The table below gathers 10 crystals that contain tungsten and gives their volume per atom and density of states near the Fermi level, all calculated with r2SCAN in GPAW 26.7.0.

| crystal | volume per atom (Å³) | DOS within 0.2 eV of the Fermi level (states/eV per atom) |
|---|---|---|
| WB2 (P6/mmm) | 8.8 | 0.44 |
| CoCuW2 (P4/mmm) | 13.4 | 0.80 |
| CuW (P4/nmm) | 14.1 | 0.49 |
| TaW3Si5 (Cm) | 14.5 | 0.35 |
| Al5W3 (Pmmm) | 15.1 | 0.46 |
| HfTiW2Si4 (Pmm2) | 15.6 | 0.43 |
| W2Mo (Cmme) | 15.9 | 0.47 |
| TiW (R3) | 16.3 | 0.76 |
| W2Ge (P-31m) | 18.6 | 0.42 |
| Al2W (antifluorite) | 18.8 | 1.01 |

The density of states near the Fermi level and the volume per atom show no clear connection in this table. The largest volume per atom in the table belongs to Al2W, at 18.8 Å³, while WB2 sits at the other end with 8.8 Å³.